## Comparing longitudinal speed of sound, lattice parameter a, shear modulus and Debye temperature among crystals with the half-Heusler structure

For 9 crystals with the half-Heusler structure, the longitudinal speed of sound, lattice parameter a, shear modulus and Debye temperature were computed with HSE06. The program used was VASP 6.6.1. The table summarises the results.

| crystal | longitudinal speed of sound (km/s) | a (Å) | shear modulus (GPa) | elastic Debye temperature (K) |
|---|---|---|---|---|
| NbRuP | 6.638 | 5.782 | 85.2 | 439.1 |
| NbRuAs | 6.069 | 5.897 | 81.9 | 397.3 |
| TaIrSi | 5.358 | 5.900 | 101.3 | 361.2 |
| TiIrSb | 5.113 | 6.106 | 77.3 | 337.6 |
| ZrIrSb | 5.101 | 6.301 | 82.9 | 335.0 |
| TaIrGe | 4.976 | 5.970 | 93.0 | 330.3 |
| TaIrSn | 4.830 | 6.174 | 89.7 | 313.8 |
| HfIrSb | 4.671 | 6.269 | 85.0 | 307.1 |
| NbRuBi | 4.804 | 6.231 | 60.0 | 286.3 |

When we compare longitudinal speed of sound and lattice parameter a, we find that they tend to move in opposite directions: a higher longitudinal speed of sound mostly goes with a smaller lattice parameter a. The trend does not hold for ZrIrSb and TaIrSn. Although the longitudinal speed of sound of ZrIrSb is higher (5.101 km/s compared with 4.830 km/s), its lattice parameter a of 6.301 Å is larger than the 6.174 Å of TaIrSn. Among these crystals, the lattice parameter a is largest for ZrIrSb and smallest for NbRuP, with values of 6.301 Å and 5.782 Å respectively.